This table collects calculated effective hole mass, band gap and effective electron mass for 6 crystals that contain nitrogen, obtained with PBE+SOC as implemented in GPAW 26.7.0. The crystal structures were relaxed with PBEsol before these calculations. Unlike the other columns, the mean atomic mass follows from the formula alone and was not calculated.

```
crystal    structure  hole mass (mₑ)  band gap (eV)  mean atomic mass (u)  electron mass (mₑ)
Zr2SN2      P6_3/mmc           0.463           0.61                    49               0.430
LaAlInN3        P3m1           0.673           0.59                    54               0.474
Hf2SN2      P6_3/mmc           0.434           0.86                    83               0.449
AlGaInN3        P3m1           0.711           1.48                    42               0.280
ScAlGa2N4      P-42m           1.649           2.62                    33               0.270
AlGa2BN4       P-42m           0.605           2.99                    29               0.291
```

On the whole, the band gap runs against the mean atomic mass, with a higher mean atomic mass usually accompanied by a smaller band gap. Compared with Zr2SN2, Hf2SN2 has the higher mean atomic mass (83 u against 49 u), but its band gap, 0.86 eV, is larger than the 0.61 eV of Zr2SN2. At 2.99 eV, the band gap of AlGa2BN4 is the largest in the table, while LaAlInN3 has the smallest, 0.59 eV.